Calculated densities of states near the Fermi level of crystals of space group P4/mmm

This table holds calculated densities of states near the Fermi level for 16 crystals of space group P4/mmm, obtained with PW91 in GPAW. The geometries used here came from an earlier relaxation with PBE. The mean atomic mass was not a calculated result but followed from the formula.

| crystal | mean atomic mass (u) | DOS within 0.2 eV of the Fermi level (states/eV per atom) |
|---|---|---|
| BaGa4Cu3 | 75.86 | 0.45 |
| VNiIr2Si4 | 75.80 | 0.41 |
| Fe4Co3Ni | 57.36 | 1.04 |
| LaPb2BiO6 | 85.83 | 0.25 |
| Al2RhRu | 64.49 | 0.43 |
| AlTlNi2 | 87.19 | 0.48 |
| TiAlBi2O6 | 58.88 | 0.29 |
| Ba2TaSnO6 | 67.03 | 0.10 |
| HfWO4 | 71.05 | 0.77 |
| TiNbPb2O6 | 65.12 | 0.26 |
| Ca2GaAuO4 | 51.36 | 0.15 |
| Ba2HfTaO6 | 73.01 | 0.20 |
| TiVZn6 | 61.39 | 0.68 |
| ZnCdSn2O4 | 59.90 | 0.17 |
| NbAlRu2 | 80.51 | 0.33 |
| La2AlBiO6 | 60.98 | 0.37 |

- No clear relation between mean atomic mass and density of states near the Fermi level showed up in this table.
- The density of states near the Fermi level ranged from 0.10 states/eV per atom for Ba2TaSnO6 to 1.04 states/eV per atom for Fe4Co3Ni.
- The mean density of states near the Fermi level was 0.64 states/eV per atom for the 3 crystals that contain nickel, against 0.34 states/eV per atom for the rest.